Table of mean nearest-neighbour distance and energy above the bulk for single layers

I calculated the mean nearest-neighbour distance and energy above the bulk of 19 single layers with PET-OMat-S+D3(BJ), using UPET 0.3.1, and collected the results in the following table.

\begin{tabular}{lrr}
\hline
crystal & mean nearest-neighbour distance (Å) & energy above the bulk (J/m²) \\
\hline
ZnCdCl4 & 2.517 & 0.2 \\
W3MoSe2S6 & 2.427 & 0.5 \\
WMo2S6 & 2.403 & 0.5 \\
SrSbSe3 & 2.642 & 0.3 \\
TaVO5 & 1.806 & 0.5 \\
HfSe2 & 2.673 & 0.4 \\
InBrO & 2.336 & 0.2 \\
In2Te5 & 2.826 & 0.4 \\
TiPbI3Cl3 & 2.596 & 0.2 \\
Ga4Te2SeS & 2.474 & 0.3 \\
AlCl3 & 2.332 & 0.2 \\
Sn4Se3S5 & 2.619 & 0.3 \\
Cd3Br4Cl2 & 2.728 & 0.2 \\
AlGaIn2Te2Se2 & 2.584 & 0.3 \\
GaCuI4 & 2.754 & 0.3 \\
GaTe & 2.563 & 0.3 \\
In2BiSbTe6 & 2.962 & 0.4 \\
Ga3TlGe4Te4 & 2.551 & 0.3 \\
TaInSe2S2 & 2.519 & 0.4 \\
\hline
\end{tabular}

The mean nearest-neighbour distance and the energy above the bulk did not appear to be related in any clear way. ZnCdCl4 (2.517 Å) and TaInSe2S2 (2.519 Å) were nearly matched in mean nearest-neighbour distance, but not in energy above the bulk, where ZnCdCl4 had 0.2 J/m² and TaInSe2S2 had 0.4 J/m².